**Calculated formation energy, maximum atomic spin moment and volume per atom for crystals that contain zinc**

Calculations with PBE+U in VASP 6.6.1 gave the formation energy, maximum atomic spin moment and volume per atom listed here. The table holds 12 crystals that contain zinc. The mean atomic mass is not a calculated result. It follows from the formula.

| crystal | formation energy (eV/atom) | max. spin moment of an atom (μB) | mean atomic mass (u) | volume per atom (Å³) |
|---|---|---|---|---|
| Gd6Zn4Pd13 (Im-3m) | -0.80 | 6.92 | 112.54 | 19.2 |
| EuZnCd4 (P-62m) | -0.21 | 6.75 | 111.16 | 24.2 |
| Gd2ZnIrO6 (P2_1/c) | -2.61 | 6.84 | 66.81 | 12.2 |
| ZnCrHgO4 (P4_322) | -1.49 | 2.25 | 54.57 | 12.4 |
| Ta2Zn2Ni2O9 (P-3c1) | -2.35 | 1.79 | 50.27 | 11.2 |
| Zn4CrInO7 (P6_3/mmc) | -1.87 | 3.02 | 41.56 | 12.4 |
| CsZnCoF6 (Imma) | -2.60 | 3.25 | 41.25 | 16.2 |
| Zn2Co3NiO8 (R-3m) | -1.45 | 1.51 | 35.30 | 9.8 |
| MnZn2As2O9 (I4cm) | -1.62 | 3.56 | 34.25 | 14.9 |
| ZnFe8Ni3O16 (Pmm2) | -1.58 | 4.29 | 33.72 | 11.1 |
| Li3V8ZnO16 (P-4m2) | -2.45 | 1.65 | 26.78 | 10.8 |
| LiVZnF6 (P4_2nm) | -3.03 | 1.90 | 26.36 | 11.7 |

The volume per atom ranges from 9.8 Å³ for Zn2Co3NiO8 to 24.2 Å³ for EuZnCd4. Sort the crystals by volume per atom. The maximum atomic spin moment then mostly rises along the list. So a larger volume per atom tends to go with a larger maximum atomic spin moment. The tendency does not hold for ZnCrHgO4 and ZnFe8Ni3O16. The volume per atom is 12.4 Å³ for ZnCrHgO4 and 11.1 Å³ for ZnFe8Ni3O16. The maximum atomic spin moment is 2.25 μB for ZnCrHgO4 and 4.29 μB for ZnFe8Ni3O16, so smaller for ZnCrHgO4. The same happens with CsZnCoF6 and Gd2ZnIrO6. Here CsZnCoF6 has a larger volume per atom of 16.2 Å³, while Gd2ZnIrO6 has 12.2 Å³. Still, the maximum atomic spin moment of CsZnCoF6 is smaller: 3.25 μB, compared with 6.84 μB for Gd2ZnIrO6.